**Computed work function and density of states near the Fermi level for films that contain lead**

Calculations with PBE in SIESTA provided the work function and density of states near the Fermi level of the 7 films that contain lead listed here. The crystal structures were relaxed beforehand with PBEsol.

| crystal | crystal structure | film | work function (eV) | DOS within 0.2 eV of the Fermi level (states/eV per atom) |
|---|---|---|---|---|
| Ge3Pb(11-20) | P3m1 | 10.5 Å | 4.26 | 0.31 |
| Zr4AlPb(11-20) | P-6m2 | 7.5 Å | 3.78 | 1.08 |
| Ti5Pb2Sb8(101) | – | 11 Å, Pb at the surface | 3.68 | 0.64 |
| SnPb(11-20) | R-3m | 6.8 Å | 3.62 | 0.40 |
| CdNiHg2Pb2(11-20) | R-3m | 9.3 Å | 3.60 | 0.52 |
| AuRhPb4(100) | I422 | 13.9 Å | 3.55 | 0.51 |
| CaCdPb(10-10) | P-62m | 6.7 Å | 2.74 | 0.64 |

Ge3Pb(11-20) shows the largest work function in the table, 4.26 eV, while CaCdPb(10-10) shows the smallest, 2.74 eV. No clear link between the work function and the density of states near the Fermi level is apparent in these data.